## Calculated density of states near the Fermi level and surface energy of films that contain silicon

We calculated the density of states near the Fermi level and surface energy of 8 films that contain silicon. The method was LDA, and the program was CP2K.

```
crystal         crystal structure   film  DOS within 0.2 eV of the Fermi level (states/eV per atom)  surface energy (J/m²)
SiGe2C(11-20)                P3m1  3.5 Å                                                        0.1                  0.740
NiSi2(111)               fluorite  9.4 Å                                                        0.3                  1.315
TiNiSi4(11-20)               R-3m  7.3 Å                                                        0.5                  1.777
TiSi2(100)                   Cmcm  8.9 Å                                                        0.6                  2.383
ZrTiSi2(100)               Pmn2_1  7.5 Å                                                        0.6                  2.214
VSi2(001)                    Fddd  8.3 Å                                                        0.8                  2.425
ZrCo2Si2(100)              I4/mmm  3.7 Å                                                        0.9                  2.819
CoSi2(11-20)            CdI2 type  4.2 Å                                                        1.0                  1.786
```

The density of states near the Fermi level is highest for CoSi2(11-20) (1.0 states/eV per atom) and lowest for SiGe2C(11-20) (0.1 states/eV per atom). The surface energy and the density of states near the Fermi level tend to rise together. A higher surface energy usually comes with a higher density of states near the Fermi level. Among the departures from this tendency is TiSi2(100). Its surface energy of 2.383 J/m² exceeds the 1.786 J/m² of CoSi2(11-20), whereas its density of states near the Fermi level (0.6 states/eV per atom) is lower than the 1.0 states/eV per atom found for CoSi2(11-20). Compare TiNiSi4(11-20) with CoSi2(11-20). Their surface energy is close, 1.777 J/m² and 1.786 J/m². But the density of states near the Fermi level is 0.5 states/eV per atom for TiNiSi4(11-20) and 1.0 states/eV per atom for CoSi2(11-20).